Here we look at 12 crystals of space group P1. Their shear modulus and longitudinal speed of sound were calculated with PBEsol, using the unnamed plane-wave code, and are given in the table.

| crystal | shear modulus (GPa) | longitudinal speed of sound (km/s) |
|---|---|---|
| TaV3O10 | 65.77 | 6.098 |
| BeCu2GeTeSe3 | 32.93 | 4.481 |
| GaIn5As2P4 | 32.65 | 4.652 |
| KNaLi6Pb2O8 | 30.87 | 4.563 |
| Al2In4SbAs4P | 29.34 | 4.445 |
| InAgTeSe | 24.15 | 3.611 |
| Ga2CuAgTeSe3 | 23.32 | 3.991 |
| Ga2CuAgTe3Se | 22.34 | 3.771 |
| AlAgSiTe3Se | 19.06 | 3.362 |
| GaInAg2TeSe3 | 16.10 | 3.577 |
| In2Se2S | 12.81 | 2.804 |
| SiGeSn2O8 | 12.13 | 3.211 |

Of all the crystals in the table, TaV3O10 has the highest shear modulus (65.77 GPa) and SiGeSn2O8 the lowest (12.13 GPa). When we compare the shear modulus with the longitudinal speed of sound, we see that a higher shear modulus usually comes with a higher longitudinal speed of sound. One case that goes against this is BeCu2GeTeSe3 compared with GaIn5As2P4. With a shear modulus of 32.93 GPa against 32.65 GPa, BeCu2GeTeSe3 has the higher shear modulus, but its longitudinal speed of sound of 4.481 km/s is lower than the 4.652 km/s of GaIn5As2P4. For the 3 crystals in the table that contain oxygen, the mean shear modulus comes to 36.26 GPa. For all the others it is 23.63 GPa.